For 14 crystals that contain selenium we collect here the longitudinal speed of sound, density and minimum optical phonon frequency, obtained from calculations with PBEsol in VASP 6.6.1.

| crystal | structure | longitudinal speed of sound (km/s) | density (g/cm³) | min. optical phonon at Γ (cm⁻¹) |
|---|---|---|---|---|
| SrCa2Se3 | P-3m1 | 4.714 | 4.177 | 86 |
| MgTiSe3 | R-3 | 4.610 | 4.739 | 64 |
| WSe3 | ReO3 type | 4.591 | 5.979 | -42 |
| LiYSe2 | R-3m | 4.191 | 4.736 | 130 |
| ZnCd4Se2S3 | Imm2 | 4.058 | 5.149 | 37 |
| ZnCd5Se3S3 | P3m1 | 3.970 | 5.215 | 25 |
| ZnSe3C | R-3c | 3.881 | 5.260 | -53 |
| Mg3Ag2Se4 | P-43m | 3.853 | 4.498 | 38 |
| K2Se | antifluorite | 3.516 | 2.361 | 121 |
| Cd2HgSe2S | I-4m2 | 3.478 | 6.239 | 26 |
| Cd2TeSe | P3m1 | 3.355 | 5.745 | 31 |
| CdSnTeSe | Pmm2 | 3.118 | 6.569 | 42 |
| Hg5Te2Se3 | R3m | 2.859 | 7.952 | 16 |
| CsKSe | half-Heusler | 2.638 | 3.232 | 86 |

On the whole, the minimum optical phonon frequency is lower in crystals whose density is higher, although not in every case. The tendency breaks down for CdSnTeSe and ZnCd5Se3S3: CdSnTeSe has the higher density of the two (6.569 g/cm³ against 5.215 g/cm³), yet its minimum optical phonon frequency (42 cm⁻¹) is higher than that of ZnCd5Se3S3 (25 cm⁻¹).

Another case is Cd2HgSe2S compared with ZnSe3C. Although Cd2HgSe2S has a higher density (6.239 g/cm³ versus 5.260 g/cm³), its minimum optical phonon frequency (26 cm⁻¹) is higher than that of ZnSe3C (-53 cm⁻¹). It is instructive to look at ZnCd5Se3S3 and ZnSe3C. Their density hardly differs (5.215 g/cm³, 5.260 g/cm³), but the minimum optical phonon frequency of ZnCd5Se3S3 is 25 cm⁻¹ and that of ZnSe3C is -53 cm⁻¹. The minimum optical phonon frequency is highest for LiYSe2 (130 cm⁻¹) and lowest for ZnSe3C (-53 cm⁻¹).

One point about the table is easily missed by newcomers: a negative frequency denotes an imaginary one, and an imaginary frequency means the structure cannot be stable in this form.